## Calculated distance to the site's neighbours and change in volume per atom of point defects in crystals that contain phosphorus

The table gives calculated values for 13 point defects in crystals that contain phosphorus. It shows the distance to the site's neighbours and change in volume per atom. We used GFN1-xTB in tblite 0.8.0 for all of them.

| crystal | crystal structure | defect | mean distance to neighbours (Å) | change in volume (%) |
|---|---|---|---|---|
| Al5GaP6 | Pm | As-doped, cell of 24 atoms | 2.451 | -0.1 |
| Al3Ga3As4P2 | Cm | 16.7% Hg | 2.685 | 2.3 |
| Al3Ga4P7 | R3m | 8.33% Si | 2.288 | 0.3 |
| Al4As3P | Amm2 | Te-doped, cell of 64 atoms | 2.610 | 1.4 |
| AlInP2 | P-4m2 | 25% Sn | 2.589 | -0.9 |
| In3AsP2 | P3m1 | 12.5% Se | 2.688 | 1.8 |
| BP | wurtzite | 6.25% Sn | 2.474 | 5.4 |
| Ga2In3As3P2 | R3m | 16.7% Si | 2.556 | 0.8 |
| GaAlP2 | R3m | Te-doped, +4.5% biaxial strain in the (0001) plane, cell of 28 atoms | 2.668 | 1.5 |
| In5As2P3 | R3m | Sb-doped, cell of 30 atoms | 2.785 | 1.1 |
| B2PN | P3m1 | Te-doped, cell of 48 atoms | 2.137 | 3.0 |
| AlIn2P3 | P3m1 | Te-doped, cell of 24 atoms | 2.837 | 2.2 |
| Al2AsP | R3m | Zn-doped, +4.5% biaxial strain in the (0001) plane, cell of 28 atoms | 2.632 | 0.2 |

Te-doped AlIn2P3 has the largest distance to the site's neighbours in the table, at 2.837 Å. Te-doped B2PN has the smallest distance to the site's neighbours, at 2.137 Å. There is no clear trend between change in volume per atom and distance to the site's neighbours in this set of crystals. The 5 crystals that contain indium have a mean distance to the site's neighbours of 2.691 Å. For the rest, the mean is 2.493 Å.